What follows is a table of mean nearest-neighbour distance and density for 12 crystals that contain zinc, computed with Quantum ESPRESSO 7.5 at the vdW-DF3-opt1 level. The mean atomic mass in the table is not a result of the calculations but follows directly from the chemical formula. Not every crystal here is known to be makeable, since calculations of this kind do not settle that question, and some exist only on paper.

| crystal | mean nearest-neighbour distance (Å) | mean atomic mass (u) | density (g/cm³) |
|---|---|---|---|
| ZnHgSe2 (Cm) | 2.49 | 105.98 | 6.941 |
| ZnSe (P6_222) | 2.48 | 72.18 | 5.898 |
| ZnSe (wurtzite) | 2.43 | 72.18 | 5.395 |
| Cu2ZnSnSe4 (I-4) | 2.43 | 78.38 | 5.674 |
| Mg3ZnS4 (P-43m) | 2.38 | 33.32 | 2.553 |
| ZnInCdCuS4 (I-4) | 2.35 | 60.55 | 4.695 |
| ZnS (P6_3mc) | 2.32 | 48.72 | 4.191 |
| Zn2InCuS4 (I-42m) | 2.32 | 54.67 | 4.517 |
| Cu2ZnSnS4 (I-4) | 2.31 | 54.93 | 4.639 |
| ZnCu3S4 (P-43m) | 2.24 | 48.03 | 4.551 |
| ZrZnN2 (P3m1) | 2.03 | 46.15 | 6.296 |
| SrZnO2 (R-3m) | 1.93 | 46.25 | 4.174 |

A higher density mostly goes together with a higher mean atomic mass in this set, with some exceptions. An example that runs the other way is ZrZnN2, whose density of 6.296 g/cm³ is higher than the 4.639 g/cm³ of Cu2ZnSnS4, while its mean atomic mass, 46.15 u, is lower than the 54.93 u found for Cu2ZnSnS4. Even with heavier atoms, Cu2ZnSnS4 ends up less dense than ZrZnN2, because its volume per atom of 19.660 Å³ exceeds the 12.173 Å³ of ZrZnN2 by enough to compensate. Since density is simply mean atomic mass over volume per atom, nothing else is needed to explain this.